**Calculated density of states near the Fermi level and Fermi velocity of crystals of space group P3m1 that contain carbon**

Calculations with LDA in VASP 6.6.1 gave the density of states near the Fermi level and Fermi velocity listed here for 7 crystals of space group P3m1 that contain carbon. Structural relaxation had been done separately, with PBE. The mean atomic mass was not a calculated result but followed from the formula.

| crystal | mean atomic mass (u) | DOS within 0.2 eV of the Fermi level (states/eV per atom) | mean Fermi velocity (×10⁵ m/s) |
|---|---|---|---|
| Si2GeC | 35.2 | 0.25 | 5.05 |
| TaMoCN | 75.7 | 0.28 | 3.60 |
| TaNbC | 95.3 | 0.32 | 3.11 |
| TiWC | 81.2 | 0.38 | 2.15 |
| TiMoC | 51.9 | 0.68 | 2.02 |
| TiNbC | 50.9 | 1.01 | 2.53 |
| TiCrC | 37.3 | 1.04 | 1.53 |

The lowest Fermi velocity in the table belonged to TiCrC (1.53 ×10⁵ m/s), the highest to Si2GeC (5.05 ×10⁵ m/s). A higher density of states near the Fermi level tended to go with a lower Fermi velocity. A counterexample was TiNbC compared with TiWC. Its density of states near the Fermi level of 1.01 states/eV per atom exceeded the 0.38 states/eV per atom of TiWC, but its Fermi velocity of 2.53 ×10⁵ m/s was higher than the 2.15 ×10⁵ m/s of TiWC.